### Calculated electron affinity, ionisation energy and band gap of sheets that contain hafnium

The table below lists the electron affinity, ionisation energy and band gap of 7 sheets that contain hafnium, all calculated with LDA in GPAW 26.7.0 with local orbitals. Structural relaxation was carried out separately, with PBE+D3(BJ), ahead of these calculations.

| crystal | form | electron affinity (eV) | ionisation energy (eV) | band gap (eV) |
|---|---|---|---|---|
| HfO2 | 2 layers | 3.873 | 8.41 | 4.53 |
| HfS2 | 3 layers | 5.598 | 6.48 | 0.89 |
| Hf2TiS6 | single layer | 5.851 | 6.28 | 0.43 |
| HfSeS | 3 layers | 5.580 | 5.87 | 0.29 |
| ZrHfSe3S | single layer | 5.441 | 5.78 | 0.34 |
| HfSe2 | 4 layers | 5.447 | 5.63 | 0.19 |
| ZrHfSe4 | single layer | 5.398 | 5.63 | 0.23 |

The ionisation energy and the electron affinity vary largely independently of each other across the table.